Calculations with revPBE, performed in SIESTA, provide the volume per atom, density and minimum direct gap of the 12 crystals that contain lead gathered in the following table. The mean atomic mass listed in the table follows from the formula alone and was not computed. As a rule, revPBE slightly overestimates volumes, which makes the resulting densities slightly too low.

```
crystal,mean atomic mass (u),volume per atom (Å³),density (g/cm³),minimum direct gap (eV)
SnPbTeS (R3m),121.4,31.4,6.41,0.52
Pb2SeS (Pmm2),131.4,30.1,7.25,0.72
SiPbO3 (R32),56.7,12.4,7.58,0.95
Ti2SiPb3O9 (P4/mmm),59.3,12.1,8.14,1.24
Zr2SiPbO8 (I-4m2),45.5,13.1,5.76,1.65
PbTiO3 (cubic perovskite),60.6,12.8,7.87,1.70
HfTiPb2O6 (P4/mmm),73.7,13.7,8.90,1.72
Ti2SnPb3O9 (P4/mmm),65.3,13.3,8.13,1.81
CaTi2PbO6 (P4/mmm),43.9,12.3,5.91,1.99
HfSnPb2O6 (Fm-3m),80.8,14.6,9.18,2.42
ZrTiPb2O6 (Fm-3m),64.9,13.8,7.83,2.43
HfPbO3 (cubic perovskite),86.7,14.7,9.80,2.50
```

The largest volume per atom in the table belongs to SnPbTeS (31.4 Å³), and the smallest to Ti2SiPb3O9 (12.1 Å³). A higher mean atomic mass generally goes along with a larger volume per atom in this set.

Among the departures from this tendency is Ti2SiPb3O9. Its mean atomic mass of 59.3 u exceeds the 45.5 u of Zr2SiPbO8, whereas its volume per atom (12.1 Å³) is smaller than the 13.1 Å³ found for Zr2SiPbO8. The mean volume per atom is 13.0 Å³ among the 6 crystals that contain titanium and 19.4 Å³ among the remaining ones.